The following table summarises band gap and effective hole mass for 9 crystals that contain gallium. The values were computed in GPAW at the rSCAN level. The geometries were taken from an earlier relaxation with r2SCAN. Mean atomic masses are given for reference and were obtained from the formulae, not from the calculations.

```
crystal             mean atomic mass (u)  band gap (eV)  hole mass (mₑ)
AlGaIn2As4 (P-42m)                    78           0.71            0.12
Ga4SbAs3 (Pmm2)                       78           0.49            0.09
Ga4In2As3P3 (Cm)                      69           0.92            0.16
AlGa3Sb2P2 (Cm)                       68           0.41            0.18
AlGa2In3P6 (Pm)                       58           1.56            0.25
AlGa3SbP3 (Pmm2)                      56           1.06            0.22
Al6GaAs6P (Cm)                        51           1.76            0.26
Al6GaAs6N (Cm)                        50           1.05            0.26
YGa5N6 (P-3m1)                        43           0.97            0.99
```

A general tendency is seen: as the band gap becomes larger, the effective hole mass mostly becomes larger too. An exception is seen for AlGa2In3P6 and YGa5N6: AlGa2In3P6 has the larger band gap of the two (1.56 eV against 0.97 eV), yet its effective hole mass is smaller (0.25 mₑ against 0.99 mₑ). If the table is divided, the 3 crystals that contain antimony give a mean band gap of 0.65 eV, and the others give 1.16 eV. The band gap is largest for Al6GaAs6P, with 1.76 eV, and smallest for AlGa3Sb2P2, with 0.41 eV. Calculations of this kind do not show whether all of these crystals can be made, and some of them exist only on paper.